For each of 16 films with (10-11) faces, the table gives mean nearest-neighbour distance and surface energy. Values are results of PET-OMat-S calculations carried out with UPET 0.3.1.

| crystal | crystal structure | film | mean nearest-neighbour distance (Å) | surface energy (J/m²) |
|---|---|---|---|---|
| Cr7W6(10-11) | R-3m | 8.2 Å | 2.417 | 3.23 |
| IrRu(10-11) | R-3m | 7.0 Å | 2.618 | 2.78 |
| Rh(10-11) | hcp | 6.2 Å | 2.656 | 2.12 |
| Mo2N(10-11) | R-3m | 12.2 Å | 2.109 | 2.10 |
| Ni2Cu3(10-11) | R-3m | 8.6 Å | 2.454 | 2.01 |
| Hf2SeN2(10-11) | P-3m1 | 8.4 Å | 2.205 | 1.69 |
| ThAg2(10-11) | P6/mmm | 10.3 Å | 2.933 | 0.93 |
| CdTiO3(10-11) | R-3 | 17.3 Å | 1.944 | 0.90 |
| CaAl2Ge2(10-11) | P-3m1 | 9.7 Å | 2.618 | 0.86 |
| AlAg(10-11) | R-3m | 5.1 Å | 2.664 | 0.82 |
| Li3In2(10-11) | R-3m | 3.9 Å | 2.900 | 0.67 |
| Ag6Au7(10-11) | R-3m | 13.9 Å | 2.786 | 0.64 |
| Sn4As3(10-11) | R-3m | 3.6 Å | 2.693 | 0.47 |
| SrZn2Sb2(10-11) | P-3m1 | 10.4 Å | 2.811 | 0.45 |
| Bi(10-11) | R-3m | 11.3 Å | 3.110 | 0.28 |
| NaHg2(10-11) | P6/mmm | 10.7 Å | 3.118 | 0.24 |

Of the crystals listed, NaHg2(10-11) has the largest mean nearest-neighbour distance, at 3.118 Å, and CdTiO3(10-11) the smallest, at 1.944 Å. In general, the mean nearest-neighbour distance is smaller where the surface energy is higher. The relation is a tendency, not a rule. A counterexample is IrRu(10-11) against CdTiO3(10-11): its surface energy is higher (2.78 J/m² against 0.90 J/m²), but its mean nearest-neighbour distance of 2.618 Å is larger than the 1.944 Å of CdTiO3(10-11). Another case: with surface energy values of 0.93 J/m² for ThAg2(10-11) and 0.47 J/m² for Sn4As3(10-11), ThAg2(10-11) has the higher surface energy, while its mean nearest-neighbour distance of 2.933 Å is larger than the value of 2.693 Å found for Sn4As3(10-11). A similar surface energy does not imply a similar mean nearest-neighbour distance: Rh(10-11) and Mo2N(10-11) have surface energies of 2.12 J/m² and 2.10 J/m², but mean nearest-neighbour distances of 2.656 Å and 2.109 Å.